Here I report calculated distance to the site's neighbours, substitution energy and change in volume per atom for 11 nitrogen-doped crystals. All values come from MACE-MPA-0 calculations carried out in MACE.

```
crystal     crystal structure                     defect  mean distance to neighbours (Å)  substitution energy (eV)  change in volume (%)
Sr2RuO4                I4/mmm  N-doped, cell of 35 atoms                            1.848                       3.9                  0.78
ZrCd2O4                spinel  N-doped, cell of 28 atoms                            2.042                       4.2                  0.48
Ba3ZrSn2O9             P4/mmm  N-doped, cell of 30 atoms                            2.098                       4.7                  0.33
YNbO4                    P2/c  N-doped, cell of 24 atoms                            1.940                       4.6                  0.29
SnO2                 P4_2/mnm  N-doped, cell of 24 atoms                            2.060                       4.4                  0.24
Ti4C3                    R-3m  N-doped, cell of 28 atoms                            2.195                      -1.3                  0.10
C                    P6_3/mmc  N-doped, cell of 48 atoms                            1.586                       1.2                 -0.13
LaSc2RuO6                  R3  N-doped, cell of 40 atoms                            2.100                       3.4                 -0.14
HfTa2C3                  Immm  N-doped, cell of 30 atoms                            2.285                      -1.1                 -0.26
TaSiC2                  P-4m2  N-doped, cell of 32 atoms                            1.976                      -1.9                 -0.58
Ge                    diamond  N-doped, cell of 32 atoms                            2.115                       1.7                 -2.75
```

Of all entries, N-doped Ba3ZrSn2O9 has the highest substitution energy (4.7 eV) and N-doped TaSiC2 the lowest (-1.9 eV). I observe a tendency for the change in volume per atom to increase along with the substitution energy, with some exceptions. Compare N-doped YNbO4 and N-doped Sr2RuO4. The substitution energy of N-doped YNbO4 is higher (4.6 eV against 3.9 eV), but its change in volume per atom is smaller (0.29 % against 0.78 %), contrary to the tendency. The 4 crystals that contain carbon have a mean substitution energy of -0.8 eV, against 3.8 eV for the rest. I consider neutral defects only, with energies taken relative to the pure elements as the reservoirs for exchanged atoms.